Each row of the table belongs to one of 15 crystals of two elements and gives transverse speed of sound and volume per atom, calculated with PBE in VASP.

| crystal | structure | transverse speed of sound (km/s) | volume per atom (Å³) |
|---|---|---|---|
| SiC7 | P-43m | 9.999 | 6.9 |
| HfBe5 | P6/mmm | 4.377 | 10.2 |
| Ni3Si | Cu3Au type | 3.658 | 10.8 |
| TcN | Pm-3m | 4.399 | 10.9 |
| CrSi2 | I4/mmm | 5.829 | 11.9 |
| CoAu3 | Cu3Au type | 1.026 | 16.6 |
| MgAl | WC type | 3.136 | 19.4 |
| PtBi | NiAs type | 1.447 | 23.7 |
| Si5Sn3 | P-43m | 3.226 | 25.8 |
| SnSe | rock salt | 2.211 | 27.8 |
| SnSe2 | Fd-3m | 1.860 | 28.2 |
| MgTe2 | Pa-3 | 2.055 | 29.9 |
| BiSb7 | R3m | 1.737 | 32.7 |
| K2Se | antifluorite | 1.945 | 38.8 |
| TlBr | rock salt | 1.035 | 38.8 |

Crystals with a larger volume per atom mostly have a lower transverse speed of sound, though not without exceptions. Against the trend, the transverse speed of sound of MgTe2 (2.055 km/s) is higher than that of CoAu3 (1.026 km/s), even though the volume per atom of MgTe2 is larger, 29.9 Å³ against 16.6 Å³. In K2Se versus PtBi the tendency breaks down too. Although K2Se has the larger volume per atom, at 38.8 Å³ against 23.7 Å³, the transverse speed of sound of K2Se (1.945 km/s) is higher than that of PtBi (1.447 km/s). On average, the volume per atom is 31.6 Å³ for the 3 crystals that contain selenium and 19.8 Å³ for the others.